**Debye temperature, bulk modulus, formation energy and mean nearest-neighbour distance of crystals of four elements**

This table holds calculated Debye temperature, bulk modulus, formation energy and mean nearest-neighbour distance for 14 crystals of four elements. The method was PET-OMat-S, and the program UPET.

| crystal | elastic Debye temperature (K) | bulk modulus (GPa) | formation energy (eV/atom) | mean nearest-neighbour distance (Å) |
|---|---|---|---|---|
| TiCo6Si2Ge4 (P-6m2) | 534.01 | 180 | −0.38 | 2.41 |
| AlIn2SbAs2 (Cm) | 244.88 | 49 | −0.23 | 2.59 |
| ZnCd5Te4Se2 (P3m1) | 171.57 | 38 | −0.50 | 2.74 |
| TiV2Cr2N5 (C2/m) | 690.11 | 247 | −0.94 | 2.01 |
| YScInN3 (P-3m1) | 552.56 | 163 | −1.13 | 2.34 |
| LaAlGaAu3 (P2/m) | 217.56 | 97 | −0.63 | 2.79 |
| AlGa2Sb2P (I-4m2) | 294.72 | 52 | −0.18 | 2.57 |
| CdCu2SiS4 (Aem2) | 290.01 | 59 | −0.40 | 2.24 |
| Al3InAg4Se8 (C2) | 199.83 | 49 | −0.57 | 2.50 |
| Mg3Zn2CdS6 (P3m1) | 314.54 | 58 | −1.07 | 2.42 |
| TiMnCo4Sn2 (P4/mmm) | 410.63 | 156 | −0.24 | 2.62 |
| TiAlCoCu (P4mm) | 430.27 | 137 | −0.37 | 2.52 |
| Hf2NbMoC4 (R3m) | 591.65 | 267 | −0.64 | 2.25 |
| Ca3Ag3As2P (P-6) | 313.63 | 61 | −0.77 | 2.81 |

A higher Debye temperature mostly goes together with a higher bulk modulus in this table. Compared with LaAlGaAu3, AlGa2Sb2P has a higher Debye temperature, 294.72 K against 217.56 K. Its bulk modulus, however, is lower: 52 GPa against 97 GPa. Averaged over the 4 crystals that contain titanium, the Debye temperature is 516.25 K, against 319.09 K for the remaining crystals.